The table below lists the distance to the site's neighbours and change in volume per atom of 10 point defects in crystals that contain cadmium, calculated with MACE-MPA-0 in MACE.

```
crystal        crystal structure                      defect  mean distance to neighbours (Å)  change in volume (%)
MgCd3S4                      R3m  Au-doped, cell of 32 atoms                             2.55                   0.3
ZnCdHgTe3                   P3m1  Al-doped, cell of 24 atoms                             2.68                  -1.1
Cd3Hg3Te2SeS3               P31m  Ga-doped, cell of 36 atoms                             2.55                  -0.8
Zn3CdO4                     P3m1                    8.33% Al                             1.82                  -0.5
Zn7CdS8                     P3m1                     4.17% P                             2.31                   0.3
CdAg                   CsCl type                    6.25% Li                             2.91                  -0.3
CdFeO2                      R-3m                     12.5% N                             2.26                  -0.3
BeCdHgSe3                   P3m1  Ga-doped, cell of 24 atoms                             2.67                   3.9
CdHgTeS                     Pmm2  Sb-doped, cell of 32 atoms                             2.86                   1.1
CdHgS2                        Cm  Cu-doped, cell of 36 atoms                             2.34                  -1.9
```

Sorting by the distance to the site's neighbours does not put the change in volume per atom in any recognisable order here. Al-doped ZnCdHgTe3 and Ga-doped BeCdHgSe3 have nearly the same distance to the site's neighbours (2.68 Å and 2.67 Å), but clearly different change in volume per atom: -1.1 % against 3.9 %.